**Maximum zone-centre phonon frequency without LO shift, mean nearest-neighbour distance and bulk modulus for crystals that contain cadmium**

The calculations covered 7 crystals that contain cadmium. They were done in UPET with PET-MAD-S 1.6. The table records the maximum zone-centre phonon frequency without LO shift, mean nearest-neighbour distance and bulk modulus for each.

```
crystal,"max. phonon at Γ, no LO shift (cm⁻¹)",mean nearest-neighbour distance (Å),bulk modulus (GPa)
CdMoSiO6 (P312),799,1.86,147.74
Zn3CdF8 (C2/m),510,2.03,93.74
Zn5Cd3S8 (P3m1),348,2.38,67.40
CdSe (wurtzite),183,2.65,48.35
ZnCd3Te3Se (R3m),212,2.69,41.48
Cd5Se4S (Immm),216,2.79,67.36
Cd4Te2SeS (P2/m),181,2.87,59.37
```

- The bulk modulus ranged from 41.48 GPa for ZnCd3Te3Se to 147.74 GPa for CdMoSiO6.
- A higher bulk modulus generally went with a higher maximum zone-centre phonon frequency without LO shift. This was a tendency, not a strict rule.
- An exception appeared with Cd4Te2SeS. Its bulk modulus of 59.37 GPa exceeded the 41.48 GPa of ZnCd3Te3Se. Its maximum zone-centre phonon frequency without LO shift of 181 cm⁻¹ was nonetheless lower than that of ZnCd3Te3Se, which was 212 cm⁻¹.